Calculated density and volume per atom of crystals of space group Im-3m

For 11 crystals of space group Im-3m, the density and volume per atom were calculated with PBE, using VASP, and the results are collected in the following table. The column of mean atomic mass is obtained from the formula of each crystal rather than from the calculations.

| crystal | mean atomic mass (u) | density (g/cm³) | volume per atom (Å³) |
|---|---|---|---|
| Li7B | 7.4 | 0.82 | 14.9 |
| Cr3B4 | 28.5 | 5.19 | 9.1 |
| MnSi4 | 33.5 | 3.73 | 14.9 |
| Ti4B | 40.5 | 4.25 | 15.8 |
| Rb4O | 71.6 | 2.70 | 44.0 |
| AgRh4 | 103.9 | 9.15 | 18.9 |
| Cd4W | 126.7 | 7.72 | 27.2 |
| Ta4Mo | 163.9 | 12.47 | 21.8 |
| Pt4As | 171.0 | 15.62 | 18.2 |
| La3Ir5 | 172.2 | 13.90 | 20.6 |
| Tl4Br | 179.5 | 7.41 | 40.2 |

A larger volume per atom is, for the most part, accompanied by a higher mean atomic mass. Rb4O departs from this tendency. Its volume per atom is larger than that of Pt4As (44.0 Å³ against 18.2 Å³), yet its mean atomic mass is lower (71.6 u against 171.0 u).

The densities obtained with PBE are usually slightly too low, since the method tends to give slightly larger volumes than measured.